## The maximum gap near the Fermi level and defect formation energy of germanium vacancies

The table below holds the maximum gap near the Fermi level and defect formation energy of 15 germanium vacancies. All values were calculated with PBEsol in GPAW 26.7.0.

```
crystal,crystal structure,defect,max. gap near the Fermi level (eV),defect formation energy (eV)
Ge2SeS,–,"Ge vacancy (5-fold site), sheet, cell of 35 atoms",0.979,0.969
Si7Ge,Cm,"Ge vacancy, cell of 31 atoms",0.237,2.691
Ge6TeSe5,Cm,"Ge vacancy (site 4 of 4), cell of 35 atoms",0.322,0.712
GeC,–,"Ge vacancy, sheet, cell of 31 atoms",0.920,9.778
GeSnO4,Pnc2,"Ge vacancy, cell of 23 atoms",1.502,11.610
GeSnSe4,I-4,"Ge vacancy, +0.8% biaxial strain in the (001) plane, cell of 29 atoms",1.113,1.841
Si3Ge3N8,Cc,"Ge vacancy (site 3 of 3), cell of 27 atoms",2.399,8.317
TiGeO4,F-43m,"Ge vacancy, cell of 23 atoms",3.754,13.250
Ge3SnO8,Cmmm,"Ge vacancy (site 1 of 2), cell of 23 atoms",1.465,11.613
GeSe,–,"Ge vacancy, sheet, cell of 35 atoms",0.845,0.501
Si2Ge3SnN8,Imm2,"Ge vacancy (6-fold site), cell of 27 atoms",1.642,7.849
Ge2TeS,Cm,"Ge vacancy (site 2 of 2), −2% biaxial strain in the (100) plane, cell of 35 atoms",0.269,0.622
YNbGe2O8,I-4,"Ge vacancy (site 2 of 2), cell of 23 atoms",2.217,10.635
MgGeO3,R-3,"Ge vacancy, cell of 39 atoms",3.234,11.539
SiGe5N8,Pm,"Ge vacancy (site 2 of 5), cell of 27 atoms",1.726,9.296
```

The maximum gap near the Fermi level ranges from 0.237 eV for the Ge vacancy in Si7Ge to 3.754 eV for the Ge vacancy in TiGeO4. Crystals with a larger maximum gap near the Fermi level tend to have a higher defect formation energy as well. A counterexample is the Ge vacancy in Si3Ge3N8, whose maximum gap near the Fermi level of 2.399 eV is larger than the 1.465 eV of the Ge vacancy in Ge3SnO8, while its defect formation energy, 8.317 eV, is lower than the 11.613 eV found for the Ge vacancy in Ge3SnO8. For the 5 crystals that contain oxygen, the maximum gap near the Fermi level averages 2.434 eV. The remaining crystals average 1.045 eV. Each defect is neutral, and its energy refers to exchange of atoms with the pure elements.